### A look at density and volume per atom in crystals of three elements

Here are 6 crystals of three elements, with their density and volume per atom as calculated with PBEsol using the unnamed plane-wave code.

\begin{tabular}{lrrr}
\hline
crystal & structure & density (g/cm³) & volume per atom (Å³) \\
\hline
TiZn2Ge & P4/mmm & 7.232 & 14.42 \\
Zn2SnO4 & Imma & 6.418 & 11.59 \\
NbCuN2 & R-3m & 6.295 & 12.17 \\
Sr3Ir2O7 & Ccce & 8.084 & 13.00 \\
TaW2Mo3 & P4/mmm & 14.681 & 15.77 \\
ScBiO3 & R-3c & 7.759 & 12.92 \\
\hline
\end{tabular}

Looking at density alone, TaW2Mo3 leads with 14.681 g/cm³, and NbCuN2 trails with 6.295 g/cm³. By and large, the higher the density, the larger the volume per atom. Zn2SnO4 and NbCuN2 go against this tendency. Zn2SnO4 has the higher density (6.418 g/cm³ against 6.295 g/cm³), yet its volume per atom is smaller than that of NbCuN2: 11.59 Å³ compared with 12.17 Å³. To get a density, divide the mean atomic mass (in u) by the volume per atom (in Å³), then multiply by 1.6605 for a value in g/cm³.